The following table gives calculated values of the effective hole mass and effective electron mass for 10 crystals of 5 elements. All calculations were carried out with r2SCAN in VASP 6.6.1. Relaxation of the crystal structures had been carried out earlier, with PBEsol.

```
crystal,structure,hole mass (mₑ),electron mass (mₑ)
Mg2Cd2HgSe4S,Pm,0.3,0.124
ZrSiGeSnO8,Pm,1.7,0.398
Al7InSb2As2P4,Cm,0.3,0.346
LuScTaNbO8,P2,2.1,2.721
CdPbTeSO6,Pm,1.2,1.082
SiGe2CN4O2,P1,1.6,0.548
Mg2ZnAl2Si3N8,Pm,1.0,0.380
Y2Al4GaInN8,C2/m,0.5,0.228
ZrHfTiSiO8,I-4,2.4,2.458
CrAgMoBiO8,I-4,4.9,1.747
```

Of all the crystals listed, LuScTaNbO8 had the largest effective electron mass and Mg2Cd2HgSe4S the smallest. In most cases, a crystal with a larger effective hole mass than another also had a larger effective electron mass.

An exception was found in ZrSiGeSnO8 and CdPbTeSO6. Although the effective hole mass was larger for ZrSiGeSnO8 (1.7 mₑ) than for CdPbTeSO6 (1.2 mₑ), the effective electron mass of ZrSiGeSnO8 was smaller: 0.398 mₑ against 1.082 mₑ. Crystals that contain oxygen, of which there were 6, had a mean effective electron mass of 1.492 mₑ, compared with 0.270 mₑ for all others.